**Computed data for selenium-doped crystals: maximum gap near the Fermi level and substitution energy**

We calculated the maximum gap near the Fermi level and substitution energy of 9 selenium-doped crystals with LDA in VASP 6.6.1. The table collects the results.

| crystal | crystal structure | defect | max. gap near the Fermi level (eV) | substitution energy (eV) |
|---|---|---|---|---|
| SiO2 | P4_2/mnm | Se-doped, cell of 24 atoms | 3.035 | 8.7 |
| BaCaCl2F2 | P4mm | Se-doped, cell of 24 atoms | 2.686 | 6.5 |
| GeN2 | Pa-3 | Se-doped, cell of 24 atoms | 1.092 | 6.2 |
| CsCl | CsCl type | Se-doped, cell of 32 atoms | 3.733 | 3.7 |
| Cs4BrCl3 | Pmmm | Se-doped, cell of 32 atoms | 3.506 | 3.3 |
| AlGa4As3P2 | R3m | Se-doped, cell of 30 atoms | 0.762 | 0.4 |
| IrSbS | Pmn2_1 | Se-doped, cell of 24 atoms | 0.411 | 0.4 |
| ZrSnS4 | Imma | Se-doped, cell of 24 atoms | 0.202 | 0.4 |
| HfPtSn2S8 | P3m1 | Se-doped, cell of 36 atoms | 0.476 | 0.3 |

A larger maximum gap near the Fermi level mostly goes with a higher substitution energy. One exception is Se-doped CsCl, whose maximum gap near the Fermi level (3.733 eV) is larger than that of Se-doped SiO2 (3.035 eV) while its substitution energy (3.7 eV) is lower than that of Se-doped SiO2 (8.7 eV).

The defects considered are neutral, and the pure elements serve as the reservoirs for exchanged atoms.